The table below lists the calculated maximum atomic spin moment and gap between filled and empty levels of 8 gallium vacancies. All values were obtained with HSE06 in the unnamed plane-wave code. The atomic positions and cell shapes come from a prior relaxation at the r2SCAN level.

<table>
<tr><th>crystal</th><th>crystal structure</th><th>defect</th><th>max. spin moment of an atom (μB)</th><th>gap between filled and empty levels (eV)</th></tr>
<tr><td>YGa2N3</td><td>P3m1</td><td>Ga vacancy (site 1 of 2), cell of 23 atoms</td><td>0.645</td><td>1.3</td></tr>
<tr><td>Ga2CdO4</td><td>spinel</td><td>Ga vacancy, cell of 27 atoms</td><td>0.444</td><td>0.4</td></tr>
<tr><td>CaGa2O4</td><td>spinel</td><td>Ga vacancy, cell of 27 atoms</td><td>0.525</td><td>0.6</td></tr>
<tr><td>Lu3GaO6</td><td>R-3</td><td>Ga vacancy (site 2 of 2), cell of 39 atoms</td><td>0.374</td><td>0.0</td></tr>
<tr><td>AlGa3O6</td><td>R3</td><td>Ga vacancy (site 3 of 3), cell of 39 atoms</td><td>0.654</td><td>1.3</td></tr>
<tr><td>GaInN2</td><td>Cm</td><td>Ga vacancy (site 2 of 3), cell of 35 atoms</td><td>0.609</td><td>0.2</td></tr>
<tr><td>TaGa2SbO8</td><td>Cmmm</td><td>Ga vacancy, cell of 23 atoms</td><td>0.838</td><td>1.9</td></tr>
<tr><td>ScGaCu2O4</td><td>P-3m1</td><td>Ga vacancy, cell of 31 atoms</td><td>0.280</td><td>0.0</td></tr>
</table>

The spread in maximum atomic spin moment is bounded by the Ga vacancy in ScGaCu2O4, at 0.280 μB, and the Ga vacancy in TaGa2SbO8, at 0.838 μB. Read row by row, the table suggests that the maximum atomic spin moment mostly follows the gap between filled and empty levels upward. One departure from the rule concerns the Ga vacancy in Ga2CdO4 and the Ga vacancy in GaInN2. Although the Ga vacancy in Ga2CdO4 has the larger gap between filled and empty levels (0.4 eV, compared with 0.2 eV), its maximum atomic spin moment of 0.444 μB is smaller than the 0.609 μB of the Ga vacancy in GaInN2.